## Crystals of space group P2/m: formation energies

For 12 crystals of space group P2/m I have put together the formation energies below. None of these numbers are measured. They come from PBE calculations run in VASP 6.6.1. The mean atomic mass column did not need any calculation, since it comes straight from the chemical formula.

| crystal | mean atomic mass (u) | formation energy (eV/atom) |
|---|---|---|
| SiGeSn2 | 84.53 | 0.1774 |
| Al3In3Ni2 | 67.85 | 0.0216 |
| WMo7 | 106.94 | -0.0023 |
| Al2InNi | 56.87 | -0.0034 |
| FeCo3Ni4 | 58.43 | -0.0077 |
| TiNbMo2 | 83.17 | -0.0626 |
| TaNbW2C4 | 86.20 | -0.2176 |
| Ru5Si2Ge | 79.27 | -0.3250 |
| Ti3MoSi8 | 38.69 | -0.4036 |
| Sr3Mg3N4 | 39.18 | -0.5524 |
| AlGaSnO5 | 36.93 | -2.1154 |
| Li2VAlO4 | 19.48 | -2.4670 |

Of the crystals in the table, SiGeSn2 has the highest formation energy (0.1774 eV/atom) and Li2VAlO4 the lowest formation energy (-2.4670 eV/atom). The mean atomic mass and the formation energy mostly move together in this table, with a higher mean atomic mass usually meaning a higher formation energy. The tendency does not hold for TaNbW2C4 and Al3In3Ni2. Although TaNbW2C4 has a higher mean atomic mass (86.20 u against 67.85 u), its formation energy (-0.2176 eV/atom) is lower than that of Al3In3Ni2 (0.0216 eV/atom).